The table below lists the surface energy and mean nearest-neighbour distance of 7 films that contain aluminium, as calculated with PET-MAD-S 1.6+D3(BJ) in UPET.

\begin{tabular}{lrrrr}
\hline
crystal & crystal structure & film & surface energy (J/m²) & mean nearest-neighbour distance (Å) \\
\hline
Al2SbP(11-20) & R3m & 10.3 Å & 0.771 & 2.422 \\
AlGa3Bi2As2(010) & Cm & 8.6 Å & 0.606 & 2.515 \\
Al2GaP3(100) & I-4m2 & 5.8 Å & 1.172 & 2.325 \\
BaAl2Te4(100) & I422 & 8.5 Å & 0.291 & 2.754 \\
Al2GaInN4(010) & Cm & 6.5 Å & 2.115 & 1.866 \\
Al2In2BAs5(010) & Cm & 4.0 Å & 0.640 & 2.285 \\
YAlO3(11-20) & R-3c & 5.3 Å & 1.683 & 1.913 \\
\hline
\end{tabular}

In general, a higher surface energy goes together with a smaller mean nearest-neighbour distance. Al2SbP(11-20) and Al2In2BAs5(010) form an exception: with surface energy values of 0.771 J/m² and 0.640 J/m², the mean nearest-neighbour distance of Al2SbP(11-20) (2.422 Å) is larger than that of Al2In2BAs5(010) (2.285 Å). The mean nearest-neighbour distance ranges from 1.866 Å for Al2GaInN4(010) to 2.754 Å for BaAl2Te4(100).